The densities of states near the Fermi level given here for 18 crystals that contain sulfur were obtained by calculation, using LDA (VWN) as implemented in FLEUR MaX-R8.1. Structural relaxation was done beforehand with rev-vdW-DF2, and the values here were calculated on those structures. The mean atomic mass depends only on the formula and is listed for reference, not as a calculated result. Calculations of this kind do not show whether all of these crystals can be made, and some of them exist only on paper.

| crystal | mean atomic mass (u) | DOS within 0.2 eV of the Fermi level (states/eV per atom) |
|---|---|---|
| VPtS4 (P2/m) | 62.38 | 0.43 |
| PdPtTeS (R3m) | 115.29 | 0.56 |
| MoSn2S6 (C2/m) | 58.41 | 0.59 |
| HgS (Cmcm) | 116.33 | 0.36 |
| NbSn2S6 (P-3m1) | 58.08 | 0.27 |
| MnTeS (P-6m2) | 71.53 | 0.65 |
| Ge3Se5S (P3m1) | 71.65 | 0.29 |
| TiReS4 (P-6m2) | 60.39 | 0.71 |
| ReMoS4 (P-6m2) | 68.40 | 0.61 |
| MoSnS4 (P-3m1) | 57.15 | 0.23 |
| CuPbTeS (R3m) | 107.60 | 0.62 |
| PtWS4 (P2/m) | 84.53 | 0.48 |
| Ga2FeS4 (P-3m1) | 46.22 | 0.66 |
| SnS (P6_3mc) | 75.38 | 0.08 |
| TiTaS4 (P-3m1) | 59.51 | 0.38 |
| VWS4 (P-6m2) | 60.50 | 0.50 |
| TaPtTe2S2 (P2/m) | 115.89 | 0.55 |
| NbPtTe2S2 (P2/m) | 101.22 | 0.56 |

- The density of states near the Fermi level ranges from 0.08 states/eV per atom for SnS to 0.71 states/eV per atom for TiReS4.
- The mean atomic mass does not follow the density of states near the Fermi level in any clear way here.
- ReMoS4 and CuPbTeS are a useful pair to compare. Their density of states near the Fermi level is nearly equal, 0.61 states/eV per atom and 0.62 states/eV per atom, while the mean atomic mass differs clearly, 68.40 u and 107.60 u.